Each row of the table below is one of 7 crystals of space group Pmn2_1. The columns give the lattice parameter b and volume per atom, which we calculated with optB86b-vdW in VASP 6.6.1.

\begin{tabular}{lrr}
\hline
crystal & b (Å) & volume per atom (Å³) \\
\hline
PbO & 6.018 & 18.8 \\
SnO & 5.831 & 18.6 \\
TiPtSiGe & 5.630 & 16.1 \\
PdPtSiGe & 5.789 & 15.8 \\
NiPdGe2 & 5.612 & 15.1 \\
NiPtSiGe & 5.500 & 14.5 \\
CoPtSiGe & 5.365 & 14.2 \\
\hline
\end{tabular}

Looking down the lattice parameter b column, we found the largest value for PbO (6.018 Å) and the smallest for CoPtSiGe (5.365 Å). Next we compared the volume per atom with the lattice parameter b. Crystals with a larger volume per atom mostly had a larger lattice parameter b as well, though not in every case.

The trend did not hold for every pair. TiPtSiGe had the larger volume per atom (16.1 Å³ against 15.8 Å³), yet its lattice parameter b (5.630 Å) was smaller than that of PdPtSiGe (5.789 Å). We split the table into two groups. The 4 crystals that contain silicon had a mean lattice parameter b of 5.571 Å, and the rest had a mean of 5.820 Å.